### Table of calculated densities of states near the Fermi level for crystals of space group P4/mmm

Calculations with PBEsol+SOC in FLEUR MaX-R8.1 were carried out for 8 crystals of space group P4/mmm. The table gives the resulting densities of states near the Fermi level. The atomic positions and cell parameters were fixed at the result of a preceding relaxation with PBEsol. The mean atomic mass requires no calculation of the crystal, as it is fixed by the chemical formula.

```
crystal  DOS within 0.2 eV of the Fermi level (states/eV per atom)  mean atomic mass (u)
LiInO                                                        0.151                 45.92
NaInO                                                        0.224                 51.27
Zr2CN                                                        0.253                 52.12
Nb2RuMo                                                      0.467                 95.71
InAuO                                                        0.350                109.26
Zr2CuPt                                                      0.892                110.27
LaAgPb5                                                      0.444                183.25
AuPt                                                         0.727                196.03
```

There is a general tendency for the mean atomic mass to be higher in crystals with a higher density of states near the Fermi level. Not every pair follows the trend, however. Nb2RuMo has a higher density of states near the Fermi level than InAuO, with 0.467 states/eV per atom compared with 0.350 states/eV per atom, but its mean atomic mass of 95.71 u is lower than the 109.26 u of InAuO. No crystal in the table exceeds the density of states near the Fermi level of Zr2CuPt, which is 0.892 states/eV per atom, and none falls below that of LiInO, which is 0.151 states/eV per atom.